This screening covers 16 crystals of space group Cmc2_1. For each crystal, the mean nearest-neighbour distance, maximum zone-centre phonon frequency without LO shift and minimum optical phonon frequency were computed at the SevenNet-0 level using SevenNet.

| crystal | mean nearest-neighbour distance (Å) | max. phonon at Γ, no LO shift (cm⁻¹) | min. optical phonon at Γ (cm⁻¹) |
|---|---|---|---|
| BaCaSnO4 | 2.1893 | 673.47 | −141.8 |
| Mg3Hf2O7 | 2.0420 | 717.64 | −64.1 |
| Mg3Zr2O7 | 2.0411 | 704.09 | 31.3 |
| TiTaO4 | 1.9315 | 839.71 | −42.3 |
| SrMgCl4 | 2.5851 | 293.06 | 37.5 |
| Co3Ru | 2.4761 | 249.56 | 94.0 |
| Co3Rh | 2.4966 | 262.09 | 102.4 |
| Si2P2S | 2.1903 | 427.97 | 85.9 |
| NiPt3Si4 | 2.3901 | 353.60 | 39.3 |
| BaSnPbO4 | 2.1988 | 673.65 | −100.8 |
| LaSbO4 | 2.0592 | 731.87 | 88.9 |
| Zn2GaNO2 | 1.9422 | 654.54 | 102.6 |
| Ti2N2O | 1.8667 | 726.39 | 121.5 |
| NbBiO4 | 2.0420 | 823.24 | −83.6 |
| ScTaO4 | 1.9742 | 925.01 | 69.4 |
| Sr2MgSb2 | 3.0672 | 216.27 | 48.4 |

Of all crystals listed, Sr2MgSb2 has the largest mean nearest-neighbour distance (3.0672 Å). Ti2N2O has the smallest mean nearest-neighbour distance (1.8667 Å). In this table, the maximum zone-centre phonon frequency without LO shift mostly falls as the mean nearest-neighbour distance rises. A few crystals may depart from this. The trend does not hold for LaSbO4 and Zn2GaNO2. LaSbO4 has a larger mean nearest-neighbour distance than Zn2GaNO2 (2.0592 Å and 1.9422 Å). Its maximum zone-centre phonon frequency without LO shift of 731.87 cm⁻¹ is still higher than the 654.54 cm⁻¹ of Zn2GaNO2. Negative values in the phonon table stand for imaginary frequencies. An imaginary frequency shows that the structure is not stable in this form.